Calculations with PBEsol in Quantum ESPRESSO 7.5 gave the volume per atom and formation energy of the 8 crystals that contain silicon listed here.

| crystal | structure | volume per atom (Å³) | formation energy (eV/atom) |
|---|---|---|---|
| Si3Sb4 | P6_3 | 31.434 | 0.37 |
| Ba3Al2Si2 | Immm | 30.307 | -0.38 |
| SiGe2Pb | P3m1 | 25.936 | 0.27 |
| La4MnFeCo2Si4 | I-42m | 19.184 | -0.65 |
| PtSi | wurtzite | 18.824 | -0.36 |
| SiGeO4 | C222_1 | 14.550 | -2.26 |
| Pt7Si4 | Imm2 | 14.467 | -0.59 |
| ZrFe2Si2 | I4/mmm | 13.400 | -0.74 |

Of the crystals listed, Si3Sb4 had the highest formation energy, 0.37 eV/atom, and SiGeO4 had the lowest formation energy, -2.26 eV/atom. Crystals with a higher formation energy tended to have a larger volume per atom as well. Compared with Ba3Al2Si2, SiGe2Pb had a higher formation energy, 0.27 eV/atom against -0.38 eV/atom, but a smaller volume per atom, 25.936 Å³ against 30.307 Å³, contrary to the tendency.